Calculated minimum direct gaps for crystals of space group I4_1/amd

We look at 10 crystals of space group I4_1/amd in this table. The minimum direct gaps were calculated with HSE06, using VASP. Before these calculations, the structures had been relaxed with PBEsol. The column for mean atomic mass needs no calculation. The formula gives it directly.

```
crystal  mean atomic mass (u)  minimum direct gap (eV)
ZrO2                    41.07                    5.829
ScPO4                   23.32                    7.135
SiGe2                   57.78                    1.073
NaScO2                  24.99                    5.330
MgMoO4                  30.71                    5.111
YInN2                   57.94                    2.553
CeO2                    57.37                    3.493
MgHfN2                  57.70                    1.779
YPO4                    30.65                    8.056
HfTiO4                  48.39                    5.259
```

YPO4 has the largest minimum direct gap in the table, at 8.056 eV. SiGe2 has the smallest minimum direct gap, at 1.073 eV. Crystals with a larger minimum direct gap tend to have a lower mean atomic mass. Compare ZrO2 with NaScO2. The minimum direct gap is 5.829 eV for ZrO2 and 5.330 eV for NaScO2. By the tendency, you would expect the opposite of what we find: the mean atomic mass of ZrO2 is higher, 41.07 u against 24.99 u. The mean minimum direct gap is 5.745 eV for the 7 crystals that contain oxygen. It is 1.802 eV for all the others. NaScO2 (5.330 eV) and HfTiO4 (5.259 eV) are nearly level in the minimum direct gap. In the mean atomic mass they are clearly apart, at 24.99 u and 48.39 u.